Using VASP 6.6.1 with r2SCAN+rVV10, the work function and density of states near the Fermi level were calculated for 13 films that contain copper, and the table below gives the values. Before these calculations, all structures were relaxed with r2SCAN.

```
crystal,crystal structure,film,work function (eV),DOS within 0.2 eV of the Fermi level (states/eV per atom)
Al4CuRu(100),I422,11.9 Å,4.322,0.436
NiCuSb2(11-20),P-3m1,8.1 Å,4.648,0.399
CuIr(11-20),R-3m,8.0 Å,4.678,1.146
Al3Cu(111),Cu3Au type,9.0 Å,4.055,0.353
TiCu2(001),Cmcm,10.9 Å,4.688,0.631
Cu2Sn3(0001),P6_3/mmc,6.3 Å,4.206,0.598
NiCu5(100),C2/m,8.2 Å,4.930,0.431
MgAl2Cu(001),Cmcm,14.1 Å,4.403,0.346
ZnCuTe2(11-20),P3m1,4.1 Å,5.473,0.474
Cu3Sn(100),Pmmn,8.5 Å,4.735,0.315
Cu3Ag(111),Cu3Au type,8.6 Å,4.785,0.253
Ni2Cu5(100),C2/m,12.4 Å,4.625,0.604
NiCu2Ag(100),I-4m2,7.4 Å,4.635,0.560
```

Judging from these values, work function and density of states near the Fermi level are not related in any evident manner. Among these crystals, the highest density of states near the Fermi level belongs to CuIr(11-20) (1.146 states/eV per atom) and the lowest density of states near the Fermi level to Cu3Ag(111) (0.253 states/eV per atom).